# Log entry: surface energy, net spin moment per atom, work function and density of states near the Fermi level of films that contain palladium

Here are surface energy, net spin moment per atom, work function and density of states near the Fermi level for 14 films that contain palladium. All values come from PBEsol calculations run in Quantum ESPRESSO 7.5.

```
crystal	crystal structure	film	surface energy (J/m²)	net moment per atom (μB)	work function (eV)	DOS within 0.2 eV of the Fermi level (states/eV per atom)
Mn3AuPd2(010)	Cmmm	18.1 Å	1.771	2.147	4.464	0.661
Co2NiPd(110)	Pmmm	4.2 Å	2.031	1.208	5.152	1.215
Ni5Pd2(100)	C2/m	8.0 Å	2.534	0.630	4.746	1.753
VPd3(100)	I4/mmm	5.7 Å	2.269	0.401	4.710	1.103
CoPd(001)	C2/m	13.1 Å	2.137	1.146	4.870	1.208
FeNi4Pd2(100)	C2/m	8.5 Å	2.202	0.930	4.813	1.343
Co3Pd2(110)	I4/mmm	5.5 Å	2.279	1.305	4.909	1.180
Ni4Pd(100)	C2/m	7.2 Å	2.299	0.640	4.933	1.738
CoNiPd(11-20)	P3m1	6.5 Å	2.174	1.007	4.645	1.180
NiPd(10-10)	R-3m	5.4 Å	2.078	0.587	4.905	1.682
MnCoNiPd(110)	Pmm2	6.3 Å	1.977	1.649	4.861	0.931
Ni2Pd(001)	C2/c	10.5 Å	1.946	0.596	5.175	1.673
Fe2CoPd(001)	Cmcm	6.1 Å	2.170	2.058	4.836	0.981
Fe3Pd(110)	Fm-3m	4.1 Å	2.104	2.280	4.748	0.987
```

Roughly speaking, density of states near the Fermi level runs against net spin moment per atom: a larger net spin moment per atom mostly goes with a lower density of states near the Fermi level. Not every pair follows it. For FeNi4Pd2(100) the net spin moment per atom is 0.930 μB and for VPd3(100) it is 0.401 μB, but the density of states near the Fermi level of FeNi4Pd2(100) (1.343 states/eV per atom) is higher than that of VPd3(100) (1.103 states/eV per atom). If we group the 3 crystals that contain iron on their own, their net spin moment per atom averages 1.756 μB. The others average 1.029 μB.